Below you find the band gap and lattice parameter a of 11 crystals with the wurtzite structure. None of these values were measured. They were calculated with rSCAN in VASP 6.6.1. One column is different from the others. The mean atomic mass comes from the formula, not from the calculations.

```
crystal	mean atomic mass (u)	band gap (eV)	a (Å)
GaAs	72.3	0.894	3.9945
InSi	71.5	0.000	4.0263
ZnS	48.7	2.779	3.8041
CdTe	120.0	1.140	4.6369
AlAs	51.0	2.102	4.0035
ZnTe	96.5	1.794	4.3126
SiSn	73.4	0.428	4.2453
BP	20.9	1.211	3.1834
BN	12.4	5.741	2.5407
PdTe	117.0	0.000	3.9788
InSb	118.3	0.000	4.6253
```

There is a tendency in the table. Crystals with a larger lattice parameter a generally show a higher mean atomic mass. It holds for most crystals, but not necessarily for all. Not every crystal follows this trend. Compare InSi with PdTe. InSi has the larger lattice parameter a of the two, 4.0263 Å against 3.9788 Å. Yet its mean atomic mass is lower, 71.5 u against 117.0 u.